# Films that contain sulfur: surface energy, ionisation energy and minimum direct gap

Calculations with PBEsol in VASP supply the surface energy, ionisation energy and minimum direct gap of the 9 films that contain sulfur shown below.

```json
[
  {"crystal": "MgZnHgS3(11-20)", "crystal structure": "P3m1", "film": "4.0 Å", "surface energy (J/m²)": 0.289, "ionisation energy (eV)": 6.351, "minimum direct gap (eV)": 2.8},
  {"crystal": "Al2GaInS6(010)", "crystal structure": "Cm", "film": "5.5 Å", "surface energy (J/m²)": 0.362, "ionisation energy (eV)": 6.057, "minimum direct gap (eV)": 1.9},
  {"crystal": "Zn2CdHgS4(010)", "crystal structure": "Cm", "film": "7.9 Å", "surface energy (J/m²)": 0.302, "ionisation energy (eV)": 6.013, "minimum direct gap (eV)": 1.8},
  {"crystal": "Cd4HgS5(11-20)", "crystal structure": "R3m", "film": "4.1 Å", "surface energy (J/m²)": 0.322, "ionisation energy (eV)": 5.842, "minimum direct gap (eV)": 1.9},
  {"crystal": "TaCuS3(001)", "crystal structure": "Pnma", "film": "17.5 Å", "surface energy (J/m²)": 0.216, "ionisation energy (eV)": 5.529, "minimum direct gap (eV)": 0.3},
  {"crystal": "CdPbS2(11-20)", "crystal structure": "R-3m", "film": "4.0 Å", "surface energy (J/m²)": 0.270, "ionisation energy (eV)": 5.143, "minimum direct gap (eV)": 2.3},
  {"crystal": "ScCuS2(11-20)", "crystal structure": "P3m1", "film": "7.4 Å", "surface energy (J/m²)": 0.702, "ionisation energy (eV)": 5.032, "minimum direct gap (eV)": 1.4},
  {"crystal": "La2S2O(010)", "crystal structure": "Pnma", "film": "8.1 Å", "surface energy (J/m²)": 0.939, "ionisation energy (eV)": 4.355, "minimum direct gap (eV)": 2.2},
  {"crystal": "BaHfS3(11-20)", "crystal structure": "P3m1", "film": "8.9 Å", "surface energy (J/m²)": 0.158, "ionisation energy (eV)": 4.299, "minimum direct gap (eV)": 1.9}
]
```

The values of the surface energy and those of the ionisation energy vary independently of one another, as far as this table shows. Of the crystals in the table, La2S2O(010) has the highest surface energy, at 0.939 J/m², and BaHfS3(11-20) the lowest, at 0.158 J/m².